The entries of the following table give the band gaps of 11 crystals of space group Pmn2_1 that contain oxygen, as computed with TPSS in VASP 6.6.1. All structures entering these calculations had previously been relaxed with PBEsol. The mean atomic mass listed in the table is obtained from the formula, not from the calculations.

```
crystal,mean atomic mass (u),band gap (eV)
Li3PO4,14.47,6.324
Li3VO4,16.97,4.172
ScHO2,19.49,4.674
Li3AsO4,19.97,4.666
GaHO2,25.68,3.561
Li3SbO4,25.82,2.936
Li3BiO4,36.72,1.514
InHO2,36.96,2.169
ZrWO5,50.72,1.036
NbBiO4,60.98,2.179
Ba2CdHgO4,81.46,0.691
```

Sorting the crystals by band gap reveals a general tendency for the mean atomic mass to be lower where the band gap is larger. Comparing NbBiO4 with Li3BiO4 shows a departure from the tendency: NbBiO4 has the larger band gap (2.179 eV versus 1.514 eV) but the higher mean atomic mass (60.98 u versus 36.72 u). For the 5 crystals that contain lithium, the band gap averages 3.922 eV. The remaining entries average 2.385 eV. At 6.324 eV, the band gap of Li3PO4 is largest among these crystals, and at 0.691 eV, that of Ba2CdHgO4 is smallest.